## Computed Debye temperature, density and volume per atom of selected crystals that contain nickel

Listed below are the Debye temperature, density and volume per atom of 14 crystals that contain nickel. All values were calculated at the EAM level, with LAMMPS used throughout.

| crystal | elastic Debye temperature (K) | density (g/cm³) | volume per atom (Å³) |
|---|---|---|---|
| Fe2Co6Ni6PdPt (I-42m) | 363 | 10.117 | 11.479 |
| Co2Ni4PdPt (Pmmm) | 338 | 11.467 | 11.841 |
| CoNiCu2 (P4mm) | 396 | 8.881 | 11.439 |
| NiAg2 (Immm) | 264 | 9.844 | 15.431 |
| NiCu2Ag (P2/m) | 224 | 9.139 | 13.339 |
| Fe2Ni3 (Immm) | 388 | 8.523 | 11.213 |
| Co2Ni2PdPt3 (Amm2) | 288 | 15.031 | 12.800 |
| Ti4CoNiCu2 (P2_1/m) | 329 | 6.231 | 14.530 |
| Fe2Ni5 (C2/m) | 560 | 9.121 | 10.537 |
| CoNiCu2 (Pmm2) | 394 | 8.894 | 11.422 |
| Fe5Ni (Cmmm) | 434 | 8.127 | 11.507 |
| Fe2Ni4PdPt (Pmmm) | 323 | 11.277 | 11.927 |
| Ta8Co3Ni (P422) | 244 | 14.876 | 15.657 |
| Fe2Ni8PdPt (P2/m) | 366 | 10.633 | 11.489 |

- Of all entries, Fe2Ni5 has the highest Debye temperature and NiCu2Ag the lowest, with 560 K and 224 K respectively.
- A tendency is observed for the Debye temperature to be lower where the volume per atom is larger.
- A departure from this tendency is seen for Fe5Ni and Fe2Ni3. Although the volume per atom of Fe5Ni (11.507 Å³) is larger than that of Fe2Ni3 (11.213 Å³), its Debye temperature is higher, at 434 K against 388 K.
- The mean Debye temperature is 406 K for the 6 crystals that contain iron and 310 K for those that do not.

It should be kept in mind that the synthesis of all these crystals is not demonstrated by such calculations, and some are known only on paper.